For 8 crystals of space group C2, the table gives the band gaps as calculated with optB86b-vdW in VASP. Before these calculations, the structures were relaxed with PBE. No calculation is needed for the mean atomic mass, which follows from the formula.

```
crystal	mean atomic mass (u)	band gap (eV)
Nb2S5	49.4	0.603
TiTaSi2Ge2	71.7	0.000
Si2GeCO8	22.4	4.481
HfTiSi2Ge2	71.3	0.000
SiGeO4	27.5	4.125
Pb6Te3Se2S	151.3	0.563
Ge2SnO6	40.0	2.424
Cd6Te3Se2S	103.9	0.000
```

- A mean band gap of 3.677 eV holds for the 3 crystals that contain oxygen, and one of 0.233 eV for the others.
- As a tendency, crystals whose mean atomic mass is higher have a smaller band gap.
- A counterexample is Pb6Te3Se2S, whose mean atomic mass of 151.3 u is higher than the 71.7 u of TiTaSi2Ge2, while its band gap, 0.563 eV, is larger than the 0.000 eV found for TiTaSi2Ge2.